### Results for point defects in crystals that contain palladium: calculated outward shift of the neighbours and density of states near the Fermi level

This table reports calculated outward shift of the neighbours and density of states near the Fermi level for 13 point defects in crystals that contain palladium. All values come from PBEsol calculations performed in the unnamed plane-wave code.

```
crystal      crystal structure                                                                   defect  mean outward shift of neighbours (Å)  DOS within 0.4 eV of the Fermi level (states/eV per atom)
Pd4S                   P-42_1c                                       Pd-on-S antisite, cell of 40 atoms                                 0.163                                                        0.7
Mg4Pd3                     R-3              Pd-on-Mg antisite (next to 7 Mg and 7 Pd), cell of 28 atoms                                -0.017                                                        0.4
NiPd2PtSi4                  Pm                        Pd-on-Pt antisite (site 1 of 2), cell of 32 atoms                                -0.006                                                        0.3
NiPd2RuGe2               P-4m2                                      Ru-on-Ni antisite, cell of 24 atoms                                 0.078                                                        0.8
NiPdSi2                 Pmn2_1                               Si vacancy (site 2 of 2), cell of 31 atoms                                -0.017                                                        0.3
TlPd3                   I4/mmm                        Tl-on-Pd antisite (site 3 of 3), cell of 32 atoms                                 0.038                                                        0.4
NbCuPd6                 P4/mmm                                             Nb vacancy, cell of 31 atoms                                -0.005                                                        0.9
Fe6Co3Ni2Pd               Cmmm  Pd-on-Fe antisite (next to 4 Co, 4 Fe, 2 Ni and 2 Pd), cell of 24 atoms                                 0.030                                                        1.0
Pd2Si                     Pnma                                      Pd-on-Si antisite, cell of 24 atoms                                 0.146                                                        0.3
PdTe                    P4_2/m                        Te-on-Pd antisite (site 2 of 3), cell of 32 atoms                                 0.321                                                        0.4
PdPt3Si4                    Pm                               Si vacancy (site 1 of 4), cell of 31 atoms                                -0.010                                                        0.2
Pd4Mo                     R-3m                                      Pd-on-Mo antisite, cell of 35 atoms                                 0.016                                                        1.1
MnFe2Ni6Pd3                 Pm  Fe-on-Pd antisite (next to 2 Fe, 2 Mn, 6 Ni and 2 Pd), cell of 24 atoms                                -0.036                                                        0.8
```

The outward shift of the neighbours ranges from -0.036 Å for the Fe-on-Pd antisite in MnFe2Ni6Pd3 to 0.321 Å for the Te-on-Pd antisite in PdTe. No clear relation between outward shift of the neighbours and density of states near the Fermi level is apparent in this table.